The table below lists 6 single layers with their ionisation energy and minimum direct gap, all calculated with revPBE in Quantum ESPRESSO 7.5. The crystal structures used here had been relaxed beforehand with PBE+D3(BJ).

\begin{tabular}{lrr}
\hline
crystal & ionisation energy (eV) & minimum direct gap (eV) \\
\hline
HfS2 & 6.319 & 2.22 \\
MoS2 & 5.819 & 1.78 \\
Sb2S3 & 5.728 & 1.05 \\
NiO2 & 7.967 & 1.43 \\
GaInSeS & 5.782 & 1.44 \\
WS2 & 5.580 & 1.92 \\
\hline
\end{tabular}

We see no clear link between the minimum direct gap and the ionisation energy for these crystals. NiO2 and GaInSeS have nearly the same minimum direct gap (1.43 eV and 1.44 eV), but clearly different ionisation energies: 7.967 eV for NiO2 and 5.782 eV for GaInSeS. For the minimum direct gap, the range runs from 1.05 eV for Sb2S3 up to 2.22 eV for HfS2.